## Calculated effective electron mass and minimum optical phonon frequency for crystals that contain boron

Collected here are 6 crystals that contain boron together with their effective electron mass and minimum optical phonon frequency, as calculated in SIESTA with optB88-vdW.

| crystal | structure | electron mass (mₑ) | min. optical phonon at Γ (cm⁻¹) |
|---|---|---|---|
| GaBN2 | R3m | 0.45 | 258.2 |
| BN | wurtzite | 0.43 | 471.8 |
| B2PN | P-4m2 | 0.34 | 414.8 |
| GaBP2 | P-4m2 | 0.26 | 164.2 |
| AlAg2BS4 | I-4 | 0.22 | 22.9 |
| InBN2 | R3m | 0.16 | 140.6 |

The minimum optical phonon frequency and the effective electron mass largely go together: a higher minimum optical phonon frequency usually comes with a larger effective electron mass. Not every pair fits, however. Compared with GaBN2, BN has the higher minimum optical phonon frequency, 471.8 cm⁻¹ against 258.2 cm⁻¹, and still its effective electron mass of 0.43 mₑ is smaller than the 0.45 mₑ of GaBN2. Of the crystals in the table, GaBN2 has the largest effective electron mass, at 0.45 mₑ, while InBN2 has the smallest, at 0.16 mₑ.